For 11 crystals of two elements, we calculated the density of states near the Fermi level and Fermi velocity with LDA, using Elk 10.4.9, and gathered the results in the table. Before these calculations, the structures had been relaxed with PBEsol. The mean atomic mass is not a calculated result. It follows directly from each crystal's formula.

| crystal | mean atomic mass (u) | DOS within 0.2 eV of the Fermi level (states/eV per atom) | mean Fermi velocity (×10⁵ m/s) |
|---|---|---|---|
| Ta2W (Fmmm) | 181.91 | 0.913 | 5.7 |
| ZrHf (R-3m) | 134.86 | 1.446 | 4.8 |
| Al2Ga (CdI2 type) | 41.23 | 0.386 | 13.6 |
| TiAl (P4/nmm) | 37.42 | 0.951 | 3.2 |
| Ga3W (I4/mmm) | 98.25 | 0.728 | 3.5 |
| HfO (rock salt) | 97.24 | 0.467 | 7.5 |
| YS (rock salt) | 60.48 | 0.439 | 9.0 |
| WSe3 (ReO3 type) | 105.19 | 0.691 | 6.0 |
| Ta2Nb (CdI2 type) | 151.60 | 1.315 | 3.9 |
| TiTe (NiAs type) | 87.73 | 0.677 | 2.5 |
| GaAs (NiAs type) | 72.32 | 0.431 | 8.6 |

No crystal in the table exceeds the Fermi velocity of Al2Ga, at 13.6 ×10⁵ m/s, and none falls below that of TiTe, at 2.5 ×10⁵ m/s. Crystals with a higher density of states near the Fermi level tend to have a lower Fermi velocity, though not in every case.

ZrHf and TiTe go against this trend. ZrHf has the higher density of states near the Fermi level (1.446 states/eV per atom against 0.677 states/eV per atom), yet its Fermi velocity is higher, at 4.8 ×10⁵ m/s against 2.5 ×10⁵ m/s. Averaged over the 3 crystals that contain gallium, the Fermi velocity is 8.6 ×10⁵ m/s. Averaged over all the others, it is 5.3 ×10⁵ m/s.